Below are 18 crystals that contain arsenic with their densities of states near the Fermi level, calculated with LAK using VASP. Relaxation of the structures was done separately, with PBEsol. No calculation was needed for the mean atomic mass. It is fixed by each formula.

| crystal | structure | mean atomic mass (u) | DOS within 0.2 eV of the Fermi level (states/eV per atom) |
|---|---|---|---|
| B2AsN | P3m1 | 27.64 | 0.012 |
| AlB3As2N2 | R3m | 29.66 | 0.018 |
| AlBAsN | Pmm2 | 31.68 | 0.185 |
| GaB3As2N2 | R3m | 35.00 | 0.030 |
| Al3InAsN3 | P3m1 | 39.09 | 0.114 |
| InB3As2N2 | R3m | 40.64 | 0.068 |
| Li4SiSnAs4 | Amm2 | 47.42 | 0.227 |
| CaCoNiAs2 | I-4m2 | 61.51 | 0.315 |
| VPb2AsO6 | Pmm2 | 63.63 | 0.176 |
| SrV2As2 | P-3m1 | 67.87 | 0.425 |
| CdGeAs4P2 | P-6m2 | 68.33 | 0.320 |
| MnCoAs4 | P2/m | 68.93 | 0.323 |
| NiAsSe | Immm | 70.86 | 0.345 |
| Nb4As3C | Pmmm | 76.05 | 0.704 |
| BSb3As4 | Amm2 | 84.47 | 0.288 |
| Ga3Bi2As | Imm2 | 117.01 | 0.020 |
| AlAg2Pt2As | P4mm | 117.97 | 0.516 |
| Hg3As2 | Pn-3m | 150.32 | 0.347 |

By density of states near the Fermi level, Nb4As3C comes out on top with 0.704 states/eV per atom and B2AsN at the bottom with 0.012 states/eV per atom. Crystals with a higher mean atomic mass tend to have a higher density of states near the Fermi level as well. Ga3Bi2As and CaCoNiAs2 run the other way. The mean atomic mass of Ga3Bi2As, at 117.01 u, is higher than the 61.51 u of CaCoNiAs2, yet the density of states near the Fermi level of Ga3Bi2As is lower, at 0.020 states/eV per atom against 0.315 states/eV per atom.